**Calculated minimum direct gaps of crystals that contain titanium**

We calculated the minimum direct gaps of 6 crystals that contain titanium with r2SCAN+rVV10+SOC in the unnamed plane-wave code. The results are collected in the table below. Unlike the other columns, the mean atomic mass is fixed by the formula and needs no calculation.

```
crystal,mean atomic mass (u),minimum direct gap (eV)
PbTiO3 (P4mm),60.61,2.662
BaTiO3 (P4mm),46.64,2.591
SrTiO3 (P4mm),36.70,2.626
TiGeO3 (P4mm),33.70,2.929
CaTiO3 (P4mm),27.19,3.247
CaTiF6 (Fm-3m),25.24,5.385
```

As a rule of thumb for this table, the higher the mean atomic mass, the smaller the minimum direct gap. Not every pair of crystals follows it. The tendency does not hold for PbTiO3 and BaTiO3. For PbTiO3, the mean atomic mass is 60.61 u and the minimum direct gap is 2.662 eV. For BaTiO3, they are 46.64 u and 2.591 eV. So PbTiO3 has the higher mean atomic mass but the larger minimum direct gap. CaTiF6 has the largest minimum direct gap, 5.385 eV. BaTiO3 has the smallest, 2.591 eV. The series CaTiO3 3.247 eV, SrTiO3 2.626 eV, BaTiO3 2.591 eV differs in one element only, which moves down a group of the periodic table. Along the series the minimum direct gap decreases at every step.